## The density and mean nearest-neighbour distance of crystals that contain selenium from calculations

We use SevenNet with SevenNet-0 to calculate the density and mean nearest-neighbour distance of 13 crystals that contain selenium. The table shows the results. The mean atomic mass does not come from the calculations. It follows directly from the chemical formula.

| crystal | structure | density (g/cm³) | mean nearest-neighbour distance (Å) | mean atomic mass (u) |
|---|---|---|---|---|
| K2Se | antifluorite | 2.24 | 3.3570 | 52.4 |
| KNaSe | half-Heusler | 2.35 | 3.1889 | 47.0 |
| K2SeBr6 | Fm-3m | 3.45 | 2.8417 | 70.7 |
| Ge4PbTe2Se3 | R3m | 6.01 | 2.7980 | 99.0 |
| Zn6Te5Se | C2/m | 6.61 | 2.7853 | 92.4 |
| Na3SbSe4 | I-43m | 3.92 | 2.7458 | 63.3 |
| Hg6TeSe5 | P3m1 | 7.50 | 2.7237 | 143.8 |
| HgSe | zinc blende | 7.52 | 2.7166 | 139.8 |
| ZnHg2Se3 | P3m1 | 6.87 | 2.5997 | 117.2 |
| MnGa2Se4 | I-42m | 4.74 | 2.4720 | 72.9 |
| Zn3Cd3Se2S4 | P3m1 | 4.66 | 2.4588 | 68.3 |
| Al2Se3 | R3 | 3.79 | 2.3657 | 58.2 |
| ZnBeSe2 | I-42d | 4.72 | 2.3203 | 58.1 |

- Crystals with a higher mean atomic mass tend to have a higher density as well.
- K2SeBr6 does not follow this trend. Its mean atomic mass is higher than that of ZnBeSe2 (70.7 u against 58.1 u), but its density is lower (3.45 g/cm³ against 4.72 g/cm³).
- The volume per atom explains the result. It is 34.05 Å³ for K2SeBr6 and 20.41 Å³ for ZnBeSe2. Density is mean atomic mass divided by this volume, so the roomier structure of K2SeBr6 makes it the less dense crystal despite its heavier atoms.
- At 7.52 g/cm³, the density of HgSe is the highest density in the table. The lowest density belongs to K2Se, with 2.24 g/cm³.
- The 3 crystals that contain mercury have a mean density of 7.30 g/cm³, while the others average 4.25 g/cm³.